Comparing effective electron mass and band gap in crystals that contain chromium

The table below collects the effective electron mass and band gap for 17 crystals that contain chromium, computed with PBEsol in Quantum ESPRESSO. The mean atomic mass column isn't a calculated result, since it simply follows from the formula.

\begin{tabular}{lrrrr}
\hline
crystal & structure & electron mass (mₑ) & mean atomic mass (u) & band gap (eV) \\
\hline
CrIn2O6 & P-31m & 1.3 & 41.96 & 0.492 \\
LiCrO2 & R-3m & 1.1 & 22.73 & 0.880 \\
Mg2CrWO8 & Amm2 & 3.2 & 34.37 & 2.627 \\
V2CrInO8 & C2/m & 1.2 & 33.06 & 0.997 \\
K3NaCr2O8 & P-3m1 & 4.8 & 26.59 & 2.995 \\
LiCr4SbO8 & I-4m2 & 0.8 & 33.19 & 0.888 \\
Li12CrMoN8 & P-4m2 & 4.0 & 15.60 & 1.926 \\
NaCrO2 & C2/m & 1.5 & 26.75 & 1.452 \\
LiCr4BiO8 & I-4m2 & 0.8 & 39.42 & 1.160 \\
CuCrO2 & C2/m & 0.9 & 36.88 & 1.151 \\
MgCrO4 & Cmcm & 2.7 & 23.38 & 2.350 \\
CaCrO4 & I4\_1/amd & 1.3 & 26.01 & 2.265 \\
MgCr4CdSe8 & F-43m & 0.2 & 69.75 & 0.432 \\
CrCuS2 & R-3m & 0.8 & 44.92 & 0.632 \\
ZnCr2O4 & I4\_1/amd & 0.9 & 33.34 & 1.176 \\
CrMoO6 & Amm2 & 0.9 & 30.49 & 1.488 \\
CrAg2O4 & Cmcm & 1.4 & 47.39 & 0.940 \\
\hline
\end{tabular}

On the whole, band gap and effective electron mass go up together, in the sense that crystals whose band gap is larger mostly have a larger effective electron mass. Not every pair fits. With 1.160 eV, LiCr4BiO8 has a larger band gap than CrIn2O6 (0.492 eV), and still its effective electron mass of 0.8 mₑ is smaller than that of CrIn2O6, 1.3 mₑ. Of all the crystals here, K3NaCr2O8 gives the largest effective electron mass, 4.8 mₑ, and MgCr4CdSe8 the smallest effective electron mass, 0.2 mₑ.